### Results for crystals of space group P-3m1: density, formation energy and maximum atomic spin moment

Calculated density, formation energy and maximum atomic spin moment for 11 crystals of space group P-3m1 are tabulated here. Method: PBEsol, program: VASP.

| crystal | density (g/cm³) | formation energy (eV/atom) | max. spin moment of an atom (μB) |
|---|---|---|---|
| CeY2H9 | 5.20 | −0.6100 | 0.83 |
| Na2NiO2 | 3.34 | −0.9267 | 0.98 |
| Co2Cu | 9.40 | 0.0745 | 1.58 |
| TiCrSb2 | 7.04 | −0.1922 | 2.42 |
| Fe3Co2Ni | 8.69 | 0.0271 | 2.66 |
| Al2FeCo3 | 7.11 | −0.4327 | 2.67 |
| LuScMn2O6 | 6.25 | −2.7126 | 3.50 |
| Mn2CdSiO6 | 5.30 | −1.5290 | 3.55 |
| LaScMn2O6 | 5.20 | −2.5775 | 3.62 |
| CsFeMo2O8 | 3.78 | −1.9346 | 3.98 |
| EuCd2As2 | 7.29 | −0.6300 | 6.59 |

Where the density is higher, the formation energy is higher in most cases. LuScMn2O6 and Na2NiO2 run against this: LuScMn2O6 has the higher density (6.25 g/cm³ against 3.34 g/cm³), yet its formation energy is lower, −2.7126 eV/atom against −0.9267 eV/atom.